**Formation energy and lattice parameter a of crystals of space group Pmm2 that contain nitrogen**

The table gives calculated formation energy and lattice parameter a for 9 crystals of space group Pmm2 that contain nitrogen. The calculations were done in GPAW at the r2SCAN level. The mean atomic mass column is simply worked out from each formula.

| crystal | mean atomic mass (u) | formation energy (eV/atom) | a (Å) |
|---|---|---|---|
| NbVCN | 42.5 | -0.8300 | 3.5246 |
| HfTiMo2N4 | 59.3 | -1.1337 | 2.9367 |
| TaNbN2 | 75.5 | -1.3385 | 2.8791 |
| Al3InP3N | 37.8 | -0.6280 | 3.7685 |
| HfVMo2N4 | 59.7 | -0.9241 | 2.9200 |
| TaVN2 | 65.0 | -1.2665 | 2.7804 |
| Al2GaBN4 | 23.8 | -1.0326 | 2.9636 |
| WMoN2 | 77.0 | -0.3016 | 2.8564 |
| NbVN2 | 43.0 | -1.2652 | 2.7688 |

- Most of the time, the crystals whose mean atomic mass is higher are the ones whose lattice parameter a is smaller.
- One case that goes against this is TaNbN2 compared with NbVN2. With a mean atomic mass of 75.5 u against 43.0 u, TaNbN2 has the higher mean atomic mass, but its lattice parameter a of 2.8791 Å is larger than the 2.7688 Å of NbVN2.
- NbVCN (42.5 u) and NbVN2 (43.0 u) hardly differ in mean atomic mass. Their lattice parameters a, however, are 3.5246 Å and 2.7688 Å.